For 18 crystals that contain magnesium, the bulk modulus, volume per atom, elastic constant C11 and elastic constant C13 were calculated with UPET at the PET-OMat-S level. The results are given in the table.

```
crystal             bulk modulus (GPa)  volume per atom (Å³)  C11 (GPa)  C13 (GPa)
LiMg2 (P-3m1)                     25.7                21.740       49.9          9
CaLi4MgSi2 (R3m)                  31.1                18.937       83.6         19
Mg4As2Te (P-6m2)                  36.1                30.443       65.1         15
CaYMg4 (P-6m2)                    36.2                26.946       63.9         21
Mg5HgTe4Se2 (P3m1)                36.7                32.510       54.3         24
Mg8Te3Se4S (P3m1)                 40.0                29.088       59.9         28
Mg4Hg2SeS5 (P3m1)                 50.8                24.927       75.0         37
MgCd3SeS3 (P3m1)                  51.0                26.334       74.6         36
MgPb2Se2S (P-3m1)                 51.4                25.944       78.6         40
Mg2Zn5CdS8 (R3m)                  61.5                21.621       98.8         37
Mg2SnS3 (P-3m1)                   64.2                20.299      110.9         40
Mg2AlCuS4 (I-42m)                 65.5                20.809       86.4         54
MgCu2SiS4 (I-42m)                 75.8                18.929      105.1         62
Mg4CdO5 (I-4m2)                  108.8                13.132      182.7         95
Mg2CdCo3O6 (P3m1)                149.1                10.394      247.0         96
MgAlInO4 (R3m)                   154.2                11.530      240.4        104
Mg2CrB6 (P6/mmm)                 173.5                 8.949      466.2         49
MgFe2B2 (I4/mmm)                 182.0                 9.981      257.0         97
```

Where the volume per atom is larger, the elastic constant C11 is mostly lower. Mg4As2Te goes against this: its volume per atom is larger than that of LiMg2 (30.443 Å³ against 21.740 Å³), yet its elastic constant C11 is higher (65.1 GPa against 49.9 GPa). An exception is likewise recorded for Mg2Zn5CdS8 relative to CaLi4MgSi2. The larger volume per atom belongs to Mg2Zn5CdS8, at 21.621 Å³ against 18.937 Å³, yet an elastic constant C11 of 98.8 GPa is obtained for Mg2Zn5CdS8, which is higher than the 83.6 GPa of CaLi4MgSi2.